## Computed band gap, ionisation energy and layer spacing for selected sheets that contain phosphorus

Using the unnamed code with rVV10, the band gap, ionisation energy and layer spacing were calculated for each of 7 sheets that contain phosphorus, and the table records the results.

```
crystal,form,band gap (eV),ionisation energy (eV),layer spacing (Å)
MgPSe3,2 layers,1.92,6.048,6.7376
AgBP2S6,2 layers,1.16,5.820,6.3952
SiP,3 layers,1.15,5.324,6.8110
BP,4 layers,0.23,5.231,3.7205
AlB3P4,2 layers,0.25,5.231,7.1943
GaAsP2Se6,2 layers,0.68,5.215,6.6677
Ge3As2P,2 layers,0.75,5.065,6.7296
```

The largest band gap in the table belonged to MgPSe3, at 1.92 eV, while BP had the smallest band gap, at 0.23 eV. Crystals with a larger band gap mostly had a higher ionisation energy as well, though the tendency was not strict. For Ge3As2P compared with BP, the tendency was reversed. The band gap was 0.75 eV against 0.23 eV, while the ionisation energy was 5.065 eV against 5.231 eV, so Ge3As2P had the larger band gap and still the lower ionisation energy.